Here I report calculated density and shear modulus for 8 crystals of four elements. All values come from PET-OMat-S calculations carried out in UPET.

\begin{tabular}{lrrr}
\hline
crystal & structure & density (g/cm³) & shear modulus (GPa) \\
\hline
Al4CoRh2Ru & P4mm & 7.52 & 107.3 \\
Na2CoNiAs2 & P-4m2 & 4.79 & 21.8 \\
TiNbAl12W2 & I4/mmm & 5.56 & 79.4 \\
HfTa2Nb2N5 & R3m & 11.92 & 78.0 \\
AlGa2In3As6 & P3m1 & 4.99 & 29.3 \\
TiAlCoIr & P4mm & 9.98 & 76.6 \\
CrNiPdPt & Cmmm & 12.74 & 85.2 \\
Al5GaSbP5 & Cm & 3.00 & 41.2 \\
\hline
\end{tabular}

A higher density mostly goes along with a higher shear modulus in this set. An exception is found for HfTa2Nb2N5 and Al4CoRh2Ru: the density of HfTa2Nb2N5 is higher (11.92 g/cm³ against 7.52 g/cm³), yet its shear modulus is lower (78.0 GPa against 107.3 GPa). Likewise, the density of TiAlCoIr (9.98 g/cm³) is higher than that of TiNbAl12W2 (5.56 g/cm³), while the shear modulus of TiAlCoIr (76.6 GPa) is lower than that of TiNbAl12W2 (79.4 GPa).